For 9 crystals of space group R3m, the table gives the density, longitudinal speed of sound, bulk modulus and elastic constant C44 as calculated with MACE-MPA-0 in MACE.

```
crystal,density (g/cm³),longitudinal speed of sound (km/s),bulk modulus (GPa),C44 (GPa)
LaTlSeS,5.992,3.177,36,16.0
MnCrTe2,4.718,3.271,37,7.8
Cd2Hg2SeS3,6.011,3.304,46,11.9
In8As4P3N,5.203,4.195,60,20.2
Mg2TeSe,3.462,4.245,43,11.8
HfWSiC,11.894,4.320,139,48.5
Al3Ga2AsP4,3.276,6.626,88,36.7
Si9C,2.373,7.897,88,41.3
B5As2P3,3.924,8.639,168,83.5
```

In most cases, the crystal with the higher bulk modulus also has the higher longitudinal speed of sound. Compared with Si9C, HfWSiC has a higher bulk modulus (139 GPa against 88 GPa) but a lower longitudinal speed of sound (4.320 km/s against 7.897 km/s), contrary to the trend. For the 3 crystals that contain selenium, we find a mean longitudinal speed of sound of 3.575 km/s. The remaining crystals average 5.825 km/s. The highest longitudinal speed of sound belongs to B5As2P3, with 8.639 km/s. At the other end, the longitudinal speed of sound of LaTlSeS is lowest, with 3.177 km/s.

Some of these crystals exist only on paper, and calculations of this kind do not tell whether the others can be made.